Table of lattice parameter c and density for crystals of space group P-3m1 that contain sulfur

The table lists the lattice parameter c and density of 8 crystals of space group P-3m1 that contain sulfur, calculated with OFR2 in VASP 6.6.1.

```
crystal     c (Å)  density (g/cm³)
La2S3        7.01              4.8
Ba3CaRu2S9   8.28              4.6
Sc3Sb2S      9.84              5.1
HgPb2SeS2    9.98              8.5
Lu3Sb2S     10.00              9.1
CdPb2SeS2   10.08              7.6
MgPb2SeS2   10.14              6.8
Sr2CaS3     10.17              3.4
```

Across the table, the density gave no clear indication of the lattice parameter c. Of all entries, the lattice parameter c was largest for Sr2CaS3 (10.17 Å) and smallest for La2S3 (7.01 Å). The mean lattice parameter c was 10.07 Å for the 3 crystals that contain lead, against 9.06 Å for the rest.